I ran r2SCAN calculations in VASP for 17 point defects in crystals that contain carbon. The table gives the resulting change in volume per atom, substitution energy and distance to the site's neighbours for each of them.

```
crystal   crystal structure                      defect  change in volume (%)  substitution energy (eV)  mean distance to neighbours (Å)
TiSi4C5                  Cm   P-doped, cell of 30 atoms                −0.694                     1.182                             1.81
Zr2Al4C5               R-3m  Mo-doped, cell of 33 atoms                −1.487                     2.387                             2.31
SnC                    R-3m  Sb-doped, cell of 28 atoms                 0.225                     1.215                             2.23
Hf2NbCN2               P3m1  Mo-doped, cell of 24 atoms                −0.745                     3.109                             2.29
HfNbC2                 R-3m  Ti-doped, cell of 28 atoms                −0.520                    −0.599                             2.24
Si2PbC3                P3m1  Ga-doped, cell of 36 atoms                 0.902                     1.097                             2.08
Y2CS                   R-3m  Si-doped, cell of 28 atoms                 3.323                     0.838                             2.74
SiC                wurtzite   B-doped, cell of 36 atoms                 1.322                     2.575                             1.94
HfTaC2                 R-3m   V-doped, cell of 28 atoms                −1.060                     0.897                             2.22
GeC             zinc blende   B-doped, cell of 32 atoms                 1.102                     0.977                             2.01
Hf2CN                  R-3m   W-doped, cell of 28 atoms                −1.023                     3.132                             2.28
Ta2NbC3               P-3m1  Sn-doped, cell of 24 atoms                 1.402                     5.813                             2.27
Si5SnC6                P31m  Al-doped, cell of 36 atoms                 0.874                     1.328                             2.01
Cr2AlC             P6_3/mmc  Cd-doped, cell of 32 atoms                 1.601                     1.379                             2.78
NbC               rock salt  Hf-doped, cell of 32 atoms                 0.605                    −0.924                             2.26
TaSi4C5                P3m1   B-doped, cell of 40 atoms                 0.579                     1.299                             2.04
Si2GeC                 P3m1   N-doped, cell of 32 atoms                 0.562                     0.026                             2.09
```

Among these crystals, knowing the substitution energy tells me little about the change in volume per atom. If I take only the 4 crystals that contain hafnium, the mean change in volume per atom is −0.837 %. Without them it is 0.794 %. For the defect energies, the defects are neutral and any atom added or removed is exchanged with its pure element.